## Calculated minimum direct gaps of crystals of space group Cm that contain oxygen

For 9 crystals of space group Cm that contain oxygen, the minimum direct gaps given below were calculated at the r2SCAN level using GPAW 26.7.0. Prior to these calculations, all structures were relaxed using PBE. The mean atomic mass column follows from the formulas and is not an outcome of the calculations.

```
crystal     minimum direct gap (eV)  mean atomic mass (u)
Sc3AlO6                       4.324                  25.8
Al3InO6                       3.244                  29.2
Al2GaInO6                     2.819                  33.5
Sc3InO6                       4.158                  34.6
ScGa2InO6                     2.468                  39.5
AlIn3O6                       1.528                  46.7
HfNb2GeO8                     1.991                  47.1
LuGa2InO6                     2.186                  52.5
Hg4B3SbO10                    1.940                  62.0
```

In general, the mean atomic mass is lower where the minimum direct gap is larger, although the trend is not strict. The tendency does not hold for LuGa2InO6 compared with AlIn3O6. Although the minimum direct gap of LuGa2InO6 is larger, 2.186 eV as opposed to 1.528 eV, its mean atomic mass of 52.5 u is higher than the 46.7 u of AlIn3O6. Separating the table into the 3 crystals that contain scandium and the rest gives mean values of minimum direct gap of 3.650 eV and 2.285 eV, respectively.